### Results for crystals of three elements: band gaps

Using GPAW with r2SCAN, we obtained the band gaps of 8 crystals of three elements, listed in the table below. No calculation was needed for the mean atomic mass, which follows from the formula.

```json
[
  {"crystal": "HfTaSi", "structure": "P3_212", "mean atomic mass (u)": 129.2, "band gap (eV)": 0.00},
  {"crystal": "ZnAuAs", "structure": "half-Heusler", "mean atomic mass (u)": 112.4, "band gap (eV)": 0.00},
  {"crystal": "TaCuS3", "structure": "Pnma", "mean atomic mass (u)": 68.1, "band gap (eV)": 0.63},
  {"crystal": "Ge2PN3", "structure": "P2_1", "mean atomic mass (u)": 36.4, "band gap (eV)": 1.07},
  {"crystal": "ZrHfGa", "structure": "Ima2", "mean atomic mass (u)": 113.1, "band gap (eV)": 0.00},
  {"crystal": "Cd4TeSe3", "structure": "Pm-3m", "mean atomic mass (u)": 101.8, "band gap (eV)": 0.00},
  {"crystal": "YNbO4", "structure": "P2_1/c", "mean atomic mass (u)": 41.0, "band gap (eV)": 2.60},
  {"crystal": "Na2GeS3", "structure": "Cmc2_1", "mean atomic mass (u)": 35.8, "band gap (eV)": 2.92}
]
```

Ge2PN3 and Na2GeS3 nearly match in mean atomic mass (36.4 u and 35.8 u). In band gap they are clearly apart, with 1.07 eV for Ge2PN3 and 2.92 eV for Na2GeS3. Crystals with a higher mean atomic mass mostly have a smaller band gap. An exception appears between YNbO4 (mean atomic mass 41.0 u, band gap 2.60 eV) and Ge2PN3 (mean atomic mass 36.4 u, band gap 1.07 eV). The mean atomic mass is higher for YNbO4, but its band gap is larger.